**Densities of states near the Fermi level of crystals that contain silver**

This entry gives densities of states near the Fermi level for 18 crystals that contain silver. The values come from PBEsol calculations in CP2K. Relaxation of the structures was done earlier, with PBE. Unlike the other columns, the mean atomic mass is derived from the formula.

```
crystal      structure  DOS within 0.2 eV of the Fermi level (states/eV per atom)  mean atomic mass (u)
LaV2AgO6        P4/mmm                                                      0.289                    44
Co2AgSn        Heusler                                                      1.390                    86
Al5Cu2Ag2Rh         Cm                                                      0.257                    58
In4NiAg           I422                                                      0.483                   104
AlCuAg            Imm2                                                      0.233                    66
Zn2AgAuPd2       P-6m2                                                      0.277                   108
Ag6SnBi           Pmm2                                                      0.261                   122
BaAgRhAs2        I-4m2                                                      0.769                   100
Ag2B            rutile                                                      0.375                    76
Ni2AgSn        Heusler                                                      0.595                    86
Mg2Zn2AgAu       P-6m2                                                      0.281                    81
InAg6Bi           Pmm2                                                      0.311                   121
LiAg              R-3m                                                      0.326                    57
Al3Cu3Ag2        P-6m2                                                      0.257                    61
AlAg6Bi           Pmm2                                                      0.288                   110
InAg2         P6_3/mmc                                                      0.257                   110
CuAg2Sn         Pmn2_1                                                      0.273                    99
Al2NiAgRu         I4mm                                                      0.509                    64
```

The density of states near the Fermi level of Co2AgSn is 1.390 states/eV per atom, the highest here. The density of states near the Fermi level of AlCuAg is 0.233 states/eV per atom, the lowest here. Density of states near the Fermi level says little about mean atomic mass in this set. No clear pattern shows. Similar density of states near the Fermi level does not mean similar mean atomic mass here. Al5Cu2Ag2Rh and Ag6SnBi have 0.257 states/eV per atom and 0.261 states/eV per atom, but 58 u and 122 u. The calculations say nothing about whether all these crystals can be made. Several are hypothetical.